Below are calculated values of mean nearest-neighbour distance, density and shear modulus for 7 crystals of three elements. All calculations used PBE in the unnamed plane-wave code.

| crystal | mean nearest-neighbour distance (Å) | density (g/cm³) | shear modulus (GPa) |
|---|---|---|---|
| Ti2SN2 (Cmc2_1) | 1.98 | 2.79 | 22 |
| Mg3ZnSe4 (Pm-3m) | 2.74 | 4.59 | 39 |
| La4Se3N2 (Pnnm) | 2.63 | 5.76 | 30 |
| MgNi3O4 (Pm-3n) | 1.94 | 5.77 | 72 |
| NbMo3N4 (C2/m) | 2.18 | 8.83 | 207 |
| Cd3Ni3Au2 (Pmmm) | 2.75 | 11.75 | 41 |
| NbVW2 (Cm) | 2.70 | 13.35 | 73 |

Sorting by density shows a tendency: a higher density is usually paired with a higher shear modulus. La4Se3N2 departs from the tendency relative to Mg3ZnSe4: a higher density (5.76 g/cm³ against 4.59 g/cm³) with a lower shear modulus (30 GPa against 39 GPa).

As a rule, PBE volumes are slightly larger than measured, so the densities are slightly low.